## Crystals of space group Pna2_1 that contain oxygen and their lattice parameter b, mean nearest-neighbour distance, density and formation energy

For 9 crystals of space group Pna2_1 that contain oxygen, the lattice parameter b, mean nearest-neighbour distance, density and formation energy were calculated with SevenNet-0. The program used was SevenNet. The table below shows the results.

```
crystal   b (Å)  mean nearest-neighbour distance (Å)  density (g/cm³)  formation energy (eV/atom)
SiO2     7.1390                                1.624             2.13                       -2.85
RbAlO2   7.9604                                2.068             3.71                       -2.57
NbPO4    5.0102                                1.764             3.78                       -2.09
InCuO2   6.7845                                1.906             4.98                       -0.95
CO2      5.5270                                1.384             3.17                       -0.90
LiAlO2   6.3446                                1.835             2.61                       -2.77
GaInO3   5.3069                                2.020             6.96                       -1.68
LiGaO2   6.4615                                1.902             4.02                       -2.06
GeO2     7.2452                                1.762             3.55                       -1.66
```

In general, the mean nearest-neighbour distance is larger where the density is higher, although there are exceptions. Compare InCuO2 and RbAlO2. InCuO2 has the higher density, 4.98 g/cm³ against 3.71 g/cm³. Its mean nearest-neighbour distance, however, is smaller: 1.906 Å against 2.068 Å. Likewise, GeO2 does not follow the tendency when set against LiAlO2. With 3.55 g/cm³, GeO2 has the higher density, while LiAlO2 has 2.61 g/cm³. The mean nearest-neighbour distance of GeO2, however, is smaller: 1.762 Å, where LiAlO2 has 1.835 Å. The series CO2 1.384 Å, SiO2 1.624 Å, GeO2 1.762 Å differs in one element only, which moves down a group of the periodic table. Along the series the mean nearest-neighbour distance increases at every step.